# Outward shift of the neighbours and maximum shift of a host atom for point defects in crystals that contain selenium

The data set covers 13 point defects in crystals that contain selenium. Their outward shift of the neighbours and maximum shift of a host atom are computed values, from r2SCAN calculations run in the unnamed plane-wave code.

| crystal | crystal structure | defect | mean outward shift of neighbours (Å) | max. shift of a host atom (Å) |
|---|---|---|---|---|
| Hf2SeS3 | – | Hf vacancy (next to 5 S and 1 Se), sheet, cell of 35 atoms | −0.303 | 2.1 |
| SnPb3Se4 | Pmn2_1 | Se vacancy (site 3 of 3), cell of 31 atoms | −0.138 | 0.5 |
| Zn4SeS3 | Amm2 | Zn vacancy (next to 2 S and 2 Se), cell of 47 atoms | −0.129 | 0.2 |
| MgCdSeS | Pmm2 | Mg-on-Cd antisite, cell of 32 atoms | −0.078 | 0.1 |
| Mg2Zn4Te5Se | P3m1 | Zn-on-Te antisite (site 5 of 5), cell of 36 atoms | −0.060 | 0.1 |
| Ge2Se3S | C2 | S-on-Se antisite (site 2 of 2), cell of 48 atoms | −0.042 | 0.1 |
| WSeS | – | S-on-Se antisite, sheet, cell of 36 atoms | −0.006 | 0.0 |
| Tl3AsSe3 | R3m | As-on-Tl antisite, cell of 28 atoms | 0.006 | 0.4 |
| ThGeSe | I4/mmm | Th vacancy, cell of 29 atoms | 0.033 | 0.1 |
| Cd4SeS3 | P3m1 | Se-on-S antisite (site 1 of 3), cell of 32 atoms | 0.077 | 0.1 |
| Pb3SeS2 | C2/m | Se-on-Pb antisite (next to 5 S and 1 Se), cell of 36 atoms | 0.080 | 0.3 |
| TaWSe4 | – | Ta vacancy, sheet, cell of 35 atoms | 0.088 | 0.2 |
| Pt3Te4Se2 | Cm | Se vacancy (site 2 of 2), cell of 26 atoms | 0.103 | 0.2 |

Across these entries, maximum shift of a host atom does not follow outward shift of the neighbours in any obvious way. The values of outward shift of the neighbours span from −0.303 Å (the Hf vacancy in Hf2SeS3) up to 0.103 Å (the Se vacancy in Pt3Te4Se2).